## Table of point defects in crystals that contain sulfur with maximum shift of a host atom and outward shift of the neighbours

We calculate maximum shift of a host atom and outward shift of the neighbours for 20 point defects in crystals that contain sulfur with PET-MAD-S 1.6, running UPET, and list the results below.

```
crystal,crystal structure,defect,max. shift of a host atom (Å),mean outward shift of neighbours (Å)
Hf3Se2S4,–,"S-on-Se antisite (site 1 of 2), sheet, cell of 27 atoms",0.02,-0.01
Cd5HgS6,P3m1,"Hg-on-Cd antisite (site 3 of 5), cell of 36 atoms",0.05,0.02
Zr2Ge2SeS,P4mm,"Se vacancy, cell of 23 atoms",0.09,0.01
CuS,P6_3/mmc,"Cu-on-S antisite (5-fold site), cell of 36 atoms",0.10,0.09
Li3PSe2S2,Fmm2,"S-on-Se antisite, cell of 32 atoms",0.12,-0.10
Cd3Se2S,P-3m1,"S vacancy, cell of 23 atoms",0.15,0.15
Zn2Cd2SeS3,P3m1,"Cd-on-Zn antisite (next to 4 S), cell of 32 atoms",0.17,0.14
SnPb5Se2S4,Cmmm,"Se vacancy (site 1 of 2), cell of 23 atoms",0.24,-0.15
Ag4Bi4Se7S,R3m,"Ag vacancy (next to 1 S and 5 Se), cell of 31 atoms",0.24,0.06
Zn2Hg2Te3S,Pm,"S-on-Te antisite (site 2 of 3), cell of 32 atoms",0.24,-0.22
LiTa2S4,–,"Ta vacancy, sheet, cell of 27 atoms",0.24,0.04
YTlS2,R-3m,"Y-on-Tl antisite, cell of 28 atoms",0.25,-0.24
Pt2SnSe3S3,–,"Se vacancy (site 3 of 3), sheet, cell of 26 atoms",0.25,0.09
NbS2,–,"Nb vacancy, sheet, cell of 35 atoms",0.32,0.03
Hg5Te2S3,R3m,"Hg vacancy (site 5 of 5), cell of 29 atoms",0.41,-0.34
CuBiS2,Pnma,"Bi vacancy, cell of 31 atoms",0.56,0.07
CuAsS,Pnma,"S-on-Cu antisite, cell of 24 atoms",0.57,0.19
CdHgSeS,Pmm2,"Se-on-Hg antisite, cell of 32 atoms",0.72,0.02
Cd4TeSe2S,P3m1,"S vacancy, cell of 31 atoms",0.83,-0.14
HfSnS4,Imma,"Sn vacancy, cell of 23 atoms",0.84,0.34
```

Comparing the maximum shift of a host atom with the outward shift of the neighbours across the table reveals no clear pattern. Among these crystals, the Sn vacancy in HfSnS4 shows the largest outward shift of the neighbours (0.34 Å), while the Hg vacancy in Hg5Te2S3 shows the smallest (-0.34 Å). Averaged over the 3 crystals that contain tellurium, the outward shift of the neighbours is -0.23 Å, against 0.04 Å for the rest.